The table lists minimum direct gap, electron affinity and surface energy for 11 films that contain lithium, all calculated at the PBEsol level with VASP 6.6.1.

\begin{tabular}{lrrrrr}
\hline
crystal & crystal structure & film & minimum direct gap (eV) & electron affinity (eV) & surface energy (J/m²) \\
\hline
CsLi2Cl3(110) & Cmcm & 21.9 Å & 5.3 & 1.62 & 0.1 \\
Li4PC2N3(110) & Amm2 & 6.0 Å & 3.0 & 1.71 & 0.2 \\
NaLiCl2(11-20) & R-3m & 7.5 Å & 4.8 & 1.75 & 0.3 \\
CaLiAlF6(11-20) & P312 & 10.0 Å & 6.3 & 2.21 & 0.7 \\
CaLi2SiO4(100) & I-42m & 7.5 Å & 3.7 & 3.22 & 1.1 \\
LiAgCl2(10-10) & R-3m & 5.4 Å & 2.5 & 3.52 & 0.2 \\
LiGaO2(100) & Pna2\_1 & 13.5 Å & 2.0 & 3.75 & 1.4 \\
LiInO2(110) & I4\_1/amd & 7.7 Å & 1.6 & 3.86 & 1.5 \\
LiGaS2(100) & Pmn2\_1 & 5.7 Å & 2.3 & 3.93 & 0.4 \\
Li2GePbS4(100) & I-42m & 13.0 Å & 2.1 & 4.23 & 0.4 \\
LiAlBr4(100) & Cmmm & 12.6 Å & 0.6 & 5.63 & 0.5 \\
\hline
\end{tabular}

Between LiAlBr4(100) (0.6 eV) and CaLiAlF6(11-20) (6.3 eV) lies the whole spread of minimum direct gap in this table. Crystals with a larger minimum direct gap mostly have a smaller electron affinity, though not in every case.

CaLiAlF6(11-20) and Li4PC2N3(110) go against this: CaLiAlF6(11-20) has the larger minimum direct gap (6.3 eV against 3.0 eV), yet its electron affinity is larger, 2.21 eV against 1.71 eV. Averaged over the 3 crystals that contain chlorine, the minimum direct gap is 4.2 eV, against 2.7 eV for the rest.